For 12 point defects in crystals that contain phosphorus, we calculated the defect formation energy and outward shift of the neighbours with PET-OMat-S+D3(BJ) as implemented in UPET 0.3.1.

```
crystal,crystal structure,defect,defect formation energy (eV),mean outward shift of neighbours (Å)
Li5TiP3,C2/c,"Ti vacancy, cell of 35 atoms",6.214,0.35
Al5AsP4,R3m,"P vacancy (site 1 of 4), cell of 29 atoms",4.040,-0.18
Al6As5P,Cm,"Al-on-As antisite (site 2 of 3), cell of 36 atoms",3.736,0.11
GaAlP2,R3m,"Al-on-P antisite (next to 1 Al and 3 Ga), cell of 28 atoms",3.396,0.14
Ga5SbAsP3,R3m,"P vacancy (site 2 of 3), cell of 29 atoms",3.271,-0.19
AlGaPN,Pmn2_1,"Ga-on-P antisite, cell of 32 atoms",2.576,0.10
In2AsP,P3m1,"P-on-In antisite (next to 1 As and 3 P), cell of 36 atoms",2.123,-0.15
Mg2ZnAsP,P3m1,"As-on-Zn antisite, cell of 30 atoms",1.758,0.15
Al2Ga4P3N3,P3m1,"P vacancy (site 3 of 3), cell of 35 atoms",1.092,-0.18
InCuPI,I2_12_12_1,"P vacancy, cell of 31 atoms",1.059,-0.09
Li4CdP2,R-3m,"Li-on-Cd antisite, cell of 28 atoms",0.330,-0.07
GaInAsP,P3m1,"Ga-on-In antisite, cell of 36 atoms",-0.341,-0.14
```

In this table, the defect formation energy and the outward shift of the neighbours show no clear relation. The defects carry no charge. Their energies are referenced to the pure elements, with which atoms are exchanged.